## Comparing bulk modulus and Poisson's ratio across crystals of space group P3m1

The following table covers 11 crystals of space group P3m1. It shows their calculated bulk modulus and Poisson's ratio, obtained with PBEsol in the unnamed code.

| crystal | bulk modulus (GPa) | Poisson's ratio |
|---|---|---|
| Cd6SeS5 | 59 | 0.370 |
| Al2InSbP2 | 66 | 0.283 |
| AlCuAg | 121 | 0.354 |
| YScInN3 | 185 | 0.260 |
| MgTiN2 | 188 | 0.417 |
| VMoSi2C4 | 224 | 0.333 |
| MoSi2C3 | 225 | 0.265 |
| TiTaN | 247 | 0.275 |
| NbVBC | 279 | 0.261 |
| ZrHf2TaN4 | 294 | 0.256 |
| Nb2W2CN3 | 361 | 0.223 |

For most crystals here, the bulk modulus and the Poisson's ratio change in opposite directions. A higher bulk modulus usually comes with a lower Poisson's ratio. MgTiN2 and Al2InSbP2 go against this tendency. MgTiN2 has the higher bulk modulus of the two (188 GPa and 66 GPa), but its Poisson's ratio of 0.417 is higher than that of Al2InSbP2, which is 0.283.